We consider here 12 crystals of space group P4mm that contain sulfur, whose band gaps were computed with r2SCAN in VASP 6.6.1 and are listed in the table that follows. Before these calculations, the structures were relaxed using PBEsol. The mean atomic mass depends only on the formula and is therefore not a calculated quantity.

| crystal | band gap (eV) | mean atomic mass (u) |
|---|---|---|
| Mg2ZnCdS4 | 1.150 | 44.33 |
| Na2Mg2CS | 1.130 | 23.11 |
| BaHfS3 | 0.976 | 82.40 |
| Na2Ag2TeS | 0.661 | 70.23 |
| TiPbS3 | 0.369 | 70.25 |
| GeSnTeS | 0.209 | 87.75 |
| Ge2Sn2Te2SeS | 0.156 | 93.61 |
| ScVSi2S2 | 0.000 | 36.03 |
| Na2Ni2CS | 0.000 | 34.57 |
| YVSi2S2 | 0.000 | 43.36 |
| Ta3SbS10 | 0.000 | 70.37 |
| InAuSeS | 0.000 | 105.71 |

With mean atomic masses of 70.23 u and 70.37 u, Na2Ag2TeS and Ta3SbS10 are hardly distinguishable in this respect, yet the band gap is 0.661 eV for the one and 0.000 eV for the other. Within this table, the mean atomic mass and the band gap show no clear relation to one another.